The volume per atom and maximum atomic spin moment shown here for 9 crystals that contain lithium come from PBE+U calculations run in VASP 6.6.1. No calculation is involved in the mean atomic mass, which is taken from the formula.

| crystal | volume per atom (Å³) | max. spin moment of an atom (μB) | mean atomic mass (u) |
|---|---|---|---|
| LiCoMo2O8 (C2/c) | 11.06 | 3.1 | 32.15 |
| Li2AlNi3O6 (C2) | 8.78 | 1.7 | 26.08 |
| LiCrCdF6 (P-31c) | 12.61 | 2.9 | 31.70 |
| NaLi2Mn6O12 (P-3) | 10.09 | 3.7 | 26.59 |
| Na4Li2FeO4 (P4_2/nmc) | 12.25 | 3.7 | 20.52 |
| Na2Li3NiF8 (C2/m) | 12.19 | 2.3 | 19.82 |
| NaLiCoO2 (P2_1/c) | 11.58 | 2.6 | 24.17 |
| Li3FeF6 (R-3) | 10.91 | 4.4 | 19.07 |
| Li4Cr3FeO8 (C2) | 9.22 | 4.3 | 22.97 |

With 12.61 Å³, LiCrCdF6 has the largest volume per atom listed, while Li2AlNi3O6 has the smallest at 8.78 Å³. Maximum atomic spin moment shows no clear dependence on volume per atom here. LiCoMo2O8 and Li3FeF6 have nearly the same volume per atom (11.06 Å³ and 10.91 Å³) but clearly different maximum atomic spin moment, 3.1 μB against 4.4 μB. The 6 crystals that contain oxygen have a mean volume per atom of 10.50 Å³, the others one of 11.90 Å³.